The table lists the mean nearest-neighbour distance, density and band gap of 9 crystals that contain potassium, calculated with PBEsol in VASP.

```json
[
  {"crystal": "KAgB2H8", "structure": "P3m1", "mean nearest-neighbour distance (Å)": 1.3914, "density (g/cm³)": 1.917, "band gap (eV)": 3.175},
  {"crystal": "K4Cl3F", "structure": "Pm-3m", "mean nearest-neighbour distance (Å)": 3.0468, "density (g/cm³)": 2.068, "band gap (eV)": 4.854},
  {"crystal": "KNa2ScF6", "structure": "Fm-3m", "mean nearest-neighbour distance (Å)": 2.2719, "density (g/cm³)": 2.324, "band gap (eV)": 5.176},
  {"crystal": "KNa3Br4", "structure": "Pm-3m", "mean nearest-neighbour distance (Å)": 3.0621, "density (g/cm³)": 3.092, "band gap (eV)": 3.909},
  {"crystal": "KLi2Sb", "structure": "Heusler", "mean nearest-neighbour distance (Å)": 3.0867, "density (g/cm³)": 3.204, "band gap (eV)": 1.445},
  {"crystal": "RbK2Ti3P3Br6", "structure": "P-62m", "mean nearest-neighbour distance (Å)": 2.6220, "density (g/cm³)": 3.463, "band gap (eV)": 0.000},
  {"crystal": "KCuAs", "structure": "P6_3/mmc", "mean nearest-neighbour distance (Å)": 2.7136, "density (g/cm³)": 4.035, "band gap (eV)": 0.000},
  {"crystal": "K2InAgBr6", "structure": "Fm-3m", "mean nearest-neighbour distance (Å)": 2.9136, "density (g/cm³)": 4.086, "band gap (eV)": 0.000},
  {"crystal": "KNaTa2O6", "structure": "Amm2", "mean nearest-neighbour distance (Å)": 2.1397, "density (g/cm³)": 6.903, "band gap (eV)": 2.156}
]
```

Taking the 3 crystals that contain sodium as a group, their mean band gap is 3.747 eV, against 1.579 eV for all others. The density and the band gap mostly move in opposite directions: crystals with a higher density usually show a smaller band gap. The tendency does not hold for KNaTa2O6 and RbK2Ti3P3Br6. Although KNaTa2O6 has a higher density (6.903 g/cm³, compared with 3.463 g/cm³), its band gap is larger: 2.156 eV against 0.000 eV. KNa2ScF6 and KAgB2H8 form a second exception: KNa2ScF6 has the higher density (2.324 g/cm³ against 1.917 g/cm³), yet its band gap is larger (5.176 eV against 3.175 eV).